We used SIESTA with PBE to calculate the Fermi velocity, maximum atomic spin moment and degree of spin polarisation near the Fermi level of 13 crystals with the Heusler structure. The table shows the values. The crystal structures had been relaxed beforehand with PBEsol.

```
crystal  mean Fermi velocity (×10⁵ m/s)  max. spin moment of an atom (μB)  degree of spin polarisation (%)
FeCoPt2                             2.6                             3.102                             82.8
Ni2MoSn                             2.3                             0.847                             37.1
Co2NiGe                             2.4                             0.998                             57.3
MnW2Si                              3.7                             1.911                             40.3
AlCo2Mo                             2.4                             1.122                             32.0
CoNi2Rh                             1.8                             1.863                             65.4
FeRu2Sn                             3.8                             3.171                             63.5
MnAlCd2                             5.0                             3.592                             38.5
MnNi2Hg                             4.4                             3.713                             38.5
AlCo2Ru                             3.3                             1.472                             18.8
Ta2CoMo                             3.5                             0.856                             41.6
AlCo2Ag                             2.2                             0.796                             61.5
MnAlPt2                             6.7                             3.715                             16.7
```

Where the Fermi velocity is higher, the maximum atomic spin moment is usually larger too. The tendency does not hold for Ta2CoMo and CoNi2Rh. Although the Fermi velocity of Ta2CoMo is higher (3.5 ×10⁵ m/s against 1.8 ×10⁵ m/s), its maximum atomic spin moment is smaller (0.856 μB against 1.863 μB). Averaged over the 4 crystals that contain manganese, the maximum atomic spin moment is 3.233 μB. The other crystals average 1.581 μB. The maximum atomic spin moment ranges from 0.796 μB for AlCo2Ag to 3.715 μB for MnAlPt2.